**Calculated values: elastic constant C33, bulk modulus and mean nearest-neighbour distance of crystals of space group R3m**

The table below lists elastic constant C33, bulk modulus and mean nearest-neighbour distance for 15 crystals of space group R3m, calculated with PET-MAD-S 1.6 in UPET.

```
crystal,C33 (GPa),bulk modulus (GPa),mean nearest-neighbour distance (Å)
Si4Ge2SnC3,266,121.87,2.019
YSc2GaN4,389,188.79,2.241
Ga5As2P2N,184,82.62,2.262
Si2Ge3Sn2C,159,73.34,2.296
In4P3N,151,74.76,2.402
Si6SnPb,131,69.24,2.453
CaSnNCl,31,30.40,2.482
Si7Pb3,124,62.36,2.484
AlInAs2,120,62.63,2.500
In4Sb2PN,113,54.74,2.510
CdHg4S5,83,55.16,2.562
GaIn6As7,107,56.33,2.599
Ga6InSb7,96,46.70,2.666
Hg3Pt2Sn,101,91.30,2.758
NaYTeSe,50,33.98,2.984
```

Of all entries, YSc2GaN4 has the highest bulk modulus, at 188.79 GPa. CaSnNCl has the lowest, at 30.40 GPa. In most cases, the crystal with the higher elastic constant C33 also has the higher bulk modulus. Si6SnPb and Hg3Pt2Sn do not fit the tendency. The elastic constant C33 of Si6SnPb is higher (131 GPa against 101 GPa), while its bulk modulus is lower (69.24 GPa against 91.30 GPa).